**Calculated density of states near the Fermi level, work function and mean nearest-neighbour distance of films that contain antimony**

Here the calculated density of states near the Fermi level, work function and mean nearest-neighbour distance are shown for 11 films that contain antimony. The values come from r2SCAN calculations carried out in the unnamed code.

| crystal | crystal structure | film | DOS within 0.2 eV of the Fermi level (states/eV per atom) | work function (eV) | mean nearest-neighbour distance (Å) |
|---|---|---|---|---|---|
| Sc2Sb(101) | P4/nmm | 11.0 Å | 1.27 | 2.767 | 2.902 |
| Zr2Sb(100) | I4/mmm | 10.2 Å | 0.95 | 3.560 | 2.924 |
| Zr6ZnSb2(10-10) | P-62m | 19.8 Å | 0.80 | 3.654 | 2.852 |
| Y2AlRe2Sb(010) | Amm2 | 4.2 Å | 0.75 | 3.720 | 2.675 |
| Nb2SbC(11-20) | P6_3/mmc | 6.6 Å | 0.63 | 4.078 | 2.311 |
| LaPd2Sb2(100) | P4/nmm | 4.6 Å | 0.52 | 4.330 | 2.736 |
| TiSb2(101) | – | 11 Å, Sb at the surface | 0.55 | 4.387 | 2.806 |
| InPd6Sn2Sb3(100) | – | 8 Å, Sn at the surface | 0.40 | 4.440 | 2.693 |
| AuSnSb(001) | P2_13 | 10.0 Å | 0.31 | 4.446 | 2.700 |
| CoSbS(100) | Pmn2_1 | 7.2 Å | 0.55 | 4.918 | 2.243 |
| ThSb2(100) | P4/nmm | 4.4 Å | 0.42 | 5.101 | 3.017 |

The work function mostly runs against the density of states near the Fermi level, so that a higher density of states near the Fermi level tends to come with a smaller work function. InPd6Sn2Sb3(100) and CoSbS(100) are one counterexample. The density of states near the Fermi level of CoSbS(100) (0.55 states/eV per atom) is higher than that of InPd6Sn2Sb3(100) (0.40 states/eV per atom), but the work function of CoSbS(100) (4.918 eV) is larger than that of InPd6Sn2Sb3(100) (4.440 eV). The two ends of the work function column are ThSb2(100), whose value of 5.101 eV is the largest, and Sc2Sb(101), whose value of 2.767 eV is the smallest.